Reading a table of Poisson's ratio and bulk modulus for crystals with the cubic perovskite structure that contain oxygen

Each row of the table is one of 9 crystals with the cubic perovskite structure that contain oxygen, and the columns give the Poisson's ratio and bulk modulus. These values were obtained by calculation with PET-OMat-S in UPET.

| crystal | Poisson's ratio | bulk modulus (GPa) |
|---|---|---|
| YVO3 | 0.3467 | 171.29 |
| HfPbO3 | 0.2761 | 166.07 |
| TlBiO3 | 0.2760 | 95.54 |
| SnPbO3 | 0.2681 | 144.15 |
| SrSnO3 | 0.2466 | 142.09 |
| SrTiO3 | 0.2374 | 168.87 |
| CsBiO3 | 0.2127 | 81.92 |
| RbBiO3 | 0.1899 | 82.17 |
| KBiO3 | 0.1878 | 83.95 |

Start by finding the ends of the range. YVO3 has the highest Poisson's ratio in the table, 0.3467, and KBiO3 has the lowest Poisson's ratio, 0.1878. A crystal with a higher bulk modulus will, more often than not, also have a higher Poisson's ratio. Not every pair follows this rule. SrTiO3 has a higher bulk modulus than TlBiO3 (168.87 GPa against 95.54 GPa), yet its Poisson's ratio is lower: 0.2374 against 0.2760. We can also point to KBiO3 and CsBiO3 as an exception. The values of bulk modulus are 83.95 GPa and 81.92 GPa, so KBiO3 has the higher bulk modulus. Its Poisson's ratio, though, is lower than that of CsBiO3, with 0.1878 against 0.2127. In KBiO3 0.1878, RbBiO3 0.1899, CsBiO3 0.2127, a single element is replaced by the next one down its group each time, and the Poisson's ratio goes up with each replacement. A mean Poisson's ratio of 0.2166 for the 4 crystals that contain bismuth stands against 0.2750 for all the others. For YVO3, the bulk modulus is 171.29 GPa and the Poisson's ratio is 0.3467. For SrTiO3, the bulk modulus is 168.87 GPa, close to that of YVO3, but the Poisson's ratio is 0.2374.